**Maximum gap near the Fermi level and distance to the site's neighbours in a set of point defects in crystals that contain silicon**

For 15 point defects in crystals that contain silicon we calculated the maximum gap near the Fermi level and distance to the site's neighbours with GFN1-xTB, using tblite 0.8.0, and the results are collected in the following table.

\begin{tabular}{lrrrr}
\hline
crystal & crystal structure & defect & max. gap near the Fermi level (eV) & mean distance to neighbours (Å) \\
\hline
Si3Ge & R3m & Sb-doped, +1.5\% biaxial strain in the (0001) plane, cell of 28 atoms & 0.213 & 2.627 \\
Si & I4\_1/amd & Ga-doped, +1\% biaxial strain in the (001) plane, cell of 54 atoms & 0.276 & 2.501 \\
Si3Ge6Sn & Cm & As-doped, cell of 30 atoms & 0.217 & 2.500 \\
SiGe & zinc blende & O-doped, cell of 32 atoms & 0.383 & 2.482 \\
Si5Ge3 & Pmm2 & P-doped, +1.5\% biaxial strain in the (001) plane, cell of 32 atoms & 0.207 & 2.395 \\
SiGe2C3 & Cm & In-doped, cell of 36 atoms & 0.456 & 2.302 \\
Si5PbC6 & P3m1 & P-doped, cell of 36 atoms & 0.828 & 2.236 \\
SiN2 & Pa-3 & Na-doped, cell of 48 atoms & 6.273 & 2.118 \\
Si4SnC5 & P3m1 & Ga-doped, cell of 30 atoms & 1.868 & 2.110 \\
SiGe5C6 & P31m & 20\% Al & 0.532 & 2.074 \\
SiC & wurtzite & Al-doped, −0.75\% biaxial strain in the (0001) plane, cell of 36 atoms & 2.207 & 2.041 \\
Si5SnC6 & Cm & 8.33\% B & 2.242 & 2.037 \\
Si7SnC8 & R3m & 4.17\% B & 1.638 & 2.015 \\
SiC2 & P3m1 & 6.25\% Ga & 0.515 & 1.951 \\
Si2GeC3 & P3m1 & P-doped, cell of 24 atoms & 0.863 & 1.906 \\
\hline
\end{tabular}

The maximum gap near the Fermi level spans from 0.207 eV for P-doped Si5Ge3 to 6.273 eV for Na-doped SiN2. As a rule of thumb for this table, the maximum gap near the Fermi level is smaller in crystals whose distance to the site's neighbours is larger. Not every pair fits. Na-doped SiN2 has a distance to the site's neighbours of 2.118 Å and SiC2 with 6.25% Ga one of 1.951 Å, so the distance to the site's neighbours of Na-doped SiN2 is larger, but the maximum gap near the Fermi level of Na-doped SiN2 is larger: 6.273 eV, compared with 0.515 eV for SiC2 with 6.25% Ga. A similar exception appears for Ga-doped Si and P-doped Si5Ge3. Here the distance to the site's neighbours of Ga-doped Si is larger, 2.501 Å against 2.395 Å for P-doped Si5Ge3, but the maximum gap near the Fermi level of Ga-doped Si is larger: 0.276 eV compared with 0.207 eV. A similar distance to the site's neighbours does not mean a similar maximum gap near the Fermi level: Na-doped SiN2 has 2.118 Å and Ga-doped Si4SnC5 has 2.110 Å, but their maximum gaps near the Fermi level are 6.273 eV and 1.868 eV. Among the crystals that contain germanium, 7 in all, the mean maximum gap near the Fermi level is 0.410 eV, while the remaining crystals average 1.981 eV.